The table lists the volume per atom, net spin moment per atom and formation energy of 7 crystals of space group Cmcm, calculated with PBEsol in VASP.

```
crystal  volume per atom (Å³)  net moment per atom (μB)  formation energy (eV/atom)
MgVO3                    13.9                       0.2                      −2.610
NdCN2F                   12.3                       0.6                      −1.651
Fe2CoPt                  12.2                       1.8                      −0.041
Fe2CoPd                  12.1                       1.8                       0.065
Ti3O5                    11.4                       0.2                      −3.064
Fe2CoNi                  10.9                       1.9                       0.023
NiHO2                     7.7                       0.0                      −0.966
```

The largest net spin moment per atom belongs to Fe2CoNi, at 1.9 μB. The smallest net spin moment per atom belongs to NiHO2, at 0.0 μB. The net spin moment per atom mostly follows the formation energy: crystals with a higher formation energy generally show a larger net spin moment per atom.

An exception can be seen in NiHO2 and MgVO3. With a formation energy of −0.966 eV/atom against −2.610 eV/atom, NiHO2 has the higher formation energy, and still its net spin moment per atom is smaller: 0.0 μB against 0.2 μB for MgVO3. A mean net spin moment per atom of 1.8 μB is found for the 3 crystals that contain iron, against 0.2 μB for the remaining ones.